# The band gaps of selected crystals that contain oxygen, as calculated

For 14 crystals that contain oxygen, we report the band gaps as obtained from calculations with WC, run in FLEUR. The calculations start from crystal structures that had previously been relaxed with r2SCAN. The column with the mean atomic mass is taken from the formula of each crystal rather than from the calculations.

```
crystal,structure,mean atomic mass (u),band gap (eV)
Sr2ZrNbO6,P4/mmm,45.5,0.0
Sc3O,P6_322,37.7,0.0
K2TaBiO6,Fm-3m,56.4,0.7
La2O3,P6/mmm,65.2,1.5
BaSrHf2O6,P4/mmm,67.8,3.6
Ca2ZrTiO6,P4/mmm,31.5,1.7
HfGeO4,Cmmm,52.5,1.6
HfGeO4,P4/mmm,52.5,0.0
ZrHfTi2O8,Pmmm,41.1,1.9
LiGaO2,I4_1/amd,27.2,3.3
Sr2TiRuO6,Fm-3m,42.0,0.0
BaTi2PbO6,P4mm,53.6,1.8
HfO2,Pnma,70.2,3.4
BaNaTiNbO6,F-43m,39.7,1.7
```

In this table, the mean atomic mass and the band gap show no clear relation to each other.